This table holds the band gaps of 12 crystals of 5 elements, calculated with HSE06 in VASP. The structures were relaxed beforehand with r2SCAN, not with the method used here. I did not calculate the mean atomic mass. It is fixed by the formula of each crystal.

| crystal | structure | mean atomic mass (u) | band gap (eV) |
|---|---|---|---|
| ZrHfTiRuN4 | P2/m | 59.33 | 0.0 |
| GeSnBiSb3Te8 | Pm | 127.60 | 0.0 |
| GaAuHg2Se3S | Cm | 117.11 | 0.5 |
| Al2GaInSb3As | Pm | 84.84 | 0.7 |
| NaLi2Lu3Rh3Sb3 | Imm2 | 102.98 | 0.8 |
| Cu2HgGeTeS3 | Cm | 78.01 | 0.9 |
| NaIn2CuTe2Se2 | C2 | 91.16 | 1.2 |
| Al2Ga5InSb2P6 | Fmm2 | 59.17 | 1.4 |
| Sc6Al3GaIn2N12 | P-1 | 34.09 | 2.5 |
| Zn2AlAgSe2S2 | Fmm2 | 60.96 | 2.6 |
| LaTiAlPbO6 | P4_2/mmc | 51.70 | 3.4 |
| SrCaTiSnO6 | Pmmm | 39.03 | 4.4 |

Sorting by band gap roughly reverses the order by mean atomic mass, since larger band gaps tend to come with lower mean atomic masses. One pair that does not fit is NaIn2CuTe2Se2 (band gap 1.2 eV, mean atomic mass 91.16 u) and ZrHfTiRuN4 (band gap 0.0 eV, mean atomic mass 59.33 u). The band gap of NaIn2CuTe2Se2 is larger, and still its mean atomic mass is higher. Mean band gap: 2.6 eV for the 3 crystals that contain titanium, 1.2 eV for the others.